### Table: work function and density of states near the Fermi level of films that contain tungsten

This entry records the work function and density of states near the Fermi level of 7 films that contain tungsten. The values came from WC calculations run in PySCF 2.15.1. The crystal structures had been relaxed with PBE before these calculations.

| crystal | crystal structure | film | work function (eV) | DOS within 0.2 eV of the Fermi level (states/eV per atom) |
|---|---|---|---|---|
| Al2WMoSi2(100) | – | 8 Å, Al at the surface | 3.24 | 0.773 |
| WMoSi2Ge2(100) | – | 8 Å, Ge at the surface | 4.33 | 0.600 |
| TaW2(10-10) | P-3m1 | 15.8 Å | 4.35 | 0.698 |
| WMo3Si8(010) | Immm | 7.9 Å | 4.57 | 0.476 |
| WMoSi4(100) | – | 8 Å, Si at the surface | 4.59 | 0.555 |
| WMoSi2As2(100) | – | 8 Å, As at the surface | 4.72 | 0.726 |
| WMo(010) | Cmmm | 4.5 Å | 4.81 | 1.012 |

Of the crystals in the table, WMo(010) had the largest work function (4.81 eV) and Al2WMoSi2(100) the smallest work function (3.24 eV). No clear tendency linked the work function to the density of states near the Fermi level among these crystals.